**Computed mean nearest-neighbour distance, work function and surface energy of films that contain boron**

The mean nearest-neighbour distance, work function and surface energy shown here were obtained from PBE calculations in Quantum ESPRESSO for 9 films that contain boron.

```
crystal,crystal structure,film,mean nearest-neighbour distance (Å),work function (eV),surface energy (J/m²)
B3PN2(010),Cm,4.0 Å,1.4694,5.995,2.035
B4AsPN2(11-20),R3m,7.4 Å,1.6463,4.607,-0.068
VB(001),Cmcm,8.9 Å,1.9728,3.928,3.900
VB2(11-20),P6/mmm,4.5 Å,1.8982,5.372,3.310
NbB(001),Cmcm,6.3 Å,2.0501,3.557,3.242
TiNbB2(010),Amm2,4.9 Å,2.0385,3.899,3.538
TiBeB(11-20),P-6m2,8.2 Å,2.0121,4.277,3.318
YNi2B2C(100),I4/mmm,3.5 Å,1.8077,4.302,2.066
CaB6(110),Pm-3m,14.7 Å,1.8581,5.076,2.955
```

At the top end, the mean nearest-neighbour distance of NbB(001) was 2.0501 Å. At the bottom end was B3PN2(010), with a mean nearest-neighbour distance of 1.4694 Å. I found that a larger work function usually went together with a smaller mean nearest-neighbour distance. This did not hold for VB2(11-20) and B4AsPN2(11-20). The work function of VB2(11-20) was larger, 5.372 eV against 4.607 eV, yet its mean nearest-neighbour distance was larger, 1.8982 Å against 1.6463 Å.